SIESTA 5.4.2 was used with AM05 to calculate net spin moments per atom. The calculations cover 6 crystals that contain scandium. The table below gives the results. PBEsol was used for an earlier relaxation of the crystal structures. The chemical formula alone gives the mean atomic mass. It is listed for reference, not as a calculated result.

| crystal | net moment per atom (μB) | mean atomic mass (u) |
|---|---|---|
| ScMn2Sb2 (P-3m1) | 0.000 | 80 |
| La2ScFeO6 (P4/mmm) | 0.249 | 47 |
| Sc5NiN6 (P-3m1) | 0.079 | 31 |
| Sc5FeN6 (P-3m1) | 0.083 | 30 |
| KScCo2O6 (P4/mmm) | 0.229 | 30 |
| ScFeO3 (R32) | 0.000 | 30 |

Consider the 3 crystals that contain oxygen. Their net spin moment per atom averages 0.159 μB. The remaining crystals average 0.054 μB. In this table, the mean atomic mass and the net spin moment per atom show no clear relation.